**Computed densities of states near the Fermi level for a set of crystals of two elements**

The table below lists the densities of states near the Fermi level of 16 crystals of two elements, calculated with LDA in FLEUR MaX-R8.1. The calculations were performed on structures that had been relaxed with r2SCAN+D3(BJ) beforehand. It should be added that the mean atomic mass follows from the formula alone and is not an outcome of the calculations.

```
crystal            mean atomic mass (u)  DOS within 0.2 eV of the Fermi level (states/eV per atom)
HgI (rock salt)                  163.75                                                       0.62
HgI (zinc blende)                163.75                                                       0.80
PtTe2 (CdI2 type)                150.09                                                       0.43
HgCl (rock salt)                 118.02                                                       0.58
AuCl (I4/mmm)                    116.21                                                       0.32
HgF (wurtzite)                   109.79                                                       0.30
ZrSe2 (fluorite)                  83.06                                                       0.71
TaS2 (R-3m)                       81.69                                                       0.54
NiSe2 (CdI2 type)                 72.21                                                       0.48
TaO2 (CdI2 type)                  70.98                                                       0.70
TiSe2 (R3m)                       68.60                                                       0.64
SnS2 (P6_3/mmc)                   60.94                                                       0.20
MoN (WC type)                     54.98                                                       0.54
MoN (P6_3/mmc)                    54.98                                                       0.39
TiCl3 (R-3)                       38.55                                                       0.68
CuO2 (Cmcm)                       31.85                                                       0.93
```

No consistent tendency in the mean atomic mass can be read from the density of states near the Fermi level for this set of crystals. The density of states near the Fermi level ranges from 0.20 states/eV per atom for SnS2 to 0.93 states/eV per atom for CuO2.